Below are the distance to the site's neighbours and change in volume per atom of 10 antimony-doped crystals. The calculations used PET-OMat-S+D3(BJ) as implemented in UPET 0.3.1.

```
crystal    crystal structure                      defect  mean distance to neighbours (Å)  change in volume (%)
ZrHf2SeS5               P3m1  Sb-doped, cell of 36 atoms                             2.94                  0.02
ZrTiSeS3                P3m1  Sb-doped, cell of 24 atoms                             2.58                  1.34
In2Ge2O7               Fd-3m  Sb-doped, cell of 44 atoms                             1.99                  2.05
SiO2                  I4/mcm  Sb-doped, cell of 24 atoms                             2.05                  4.12
AlInS3                   R3c  Sb-doped, cell of 30 atoms                             2.76                  2.84
SnSeS                 P2_1/m  Sb-doped, cell of 24 atoms                             2.93                 -1.68
InSe                P6_3/mmc  Sb-doped, cell of 32 atoms                             2.78                  1.18
MgTe                wurtzite  Sb-doped, cell of 36 atoms                             2.70                  0.32
CsGdCdTe3               Cmcm  Sb-doped, cell of 36 atoms                             2.99                 -0.16
KLaTi2O6              P4/mmm  Sb-doped, cell of 40 atoms                             1.98                  1.28
```

Of all entries, Sb-doped SiO2 has the largest change in volume per atom (4.12 %) and Sb-doped SnSeS the smallest change in volume per atom (-1.68 %). There is a tendency for the distance to the site's neighbours to be smaller when the change in volume per atom is larger. Sb-doped AlInS3 and Sb-doped KLaTi2O6 go against this tendency. Sb-doped AlInS3 has the larger change in volume per atom (2.84 % against 1.28 %), yet its distance to the site's neighbours is larger: 2.76 Å against 1.98 Å.